Table of lattice parameter b and density for crystals of space group Cm that contain nitrogen

Each row holds one of 7 crystals of space group Cm that contain nitrogen. The columns give lattice parameter b and density. The values come from calculations with PBE+D3 in SIESTA.

```
crystal	b (Å)	density (g/cm³)
B2PN	2.77	2.821
InAlN2	3.33	5.377
AlGa5N6	3.19	5.531
AlGaInN3	3.28	5.568
AlGaIn2N4	3.36	5.893
GaInN2	3.39	6.373
GaIn2N3	3.45	6.469
```

In most pairs of crystals, the one with the higher density also has the larger lattice parameter b. The tendency fails for AlGa5N6 and InAlN2. The density is 5.531 g/cm³ for AlGa5N6 and 5.377 g/cm³ for InAlN2. The lattice parameter b is 3.19 Å for AlGa5N6 and 3.33 Å for InAlN2, so that of AlGa5N6 is smaller. The lattice parameter b is largest for GaIn2N3 (3.45 Å). It is smallest for B2PN (2.77 Å).